Computed minimum optical phonon frequency and transverse speed of sound for crystals of space group P3m1

For 13 crystals of space group P3m1, the table gives the minimum optical phonon frequency and transverse speed of sound, all calculated in the unnamed plane-wave code at the PBEsol level.

```
crystal     min. optical phonon at Γ (cm⁻¹)  transverse speed of sound (km/s)
InAgSe2                               26.44                               1.3
Cd5HgTe6                              16.54                               1.5
TiCuAg2                               55.06                               1.9
Mg3TeSeS                              22.60                               2.1
GeSn2Se2S                             42.83                               2.2
TaRuCN                               119.55                               3.1
AlGa3In2P6                            40.14                               3.2
TiAl2W3C2                             65.16                               3.3
Ta2Nb2CN3                            102.52                               4.3
Sc3Ga2InN6                            74.14                               4.3
Zr2TaC2N                             105.95                               4.4
Zr2MoC2N                             122.59                               4.7
TiNb4CN4                              96.17                               4.9
```

On the whole, a higher transverse speed of sound goes along with a higher minimum optical phonon frequency in this table. Compare Sc3Ga2InN6 with TaRuCN. Although the transverse speed of sound of Sc3Ga2InN6 is higher (4.3 km/s against 3.1 km/s), its minimum optical phonon frequency is lower, at 74.14 cm⁻¹ against 119.55 cm⁻¹.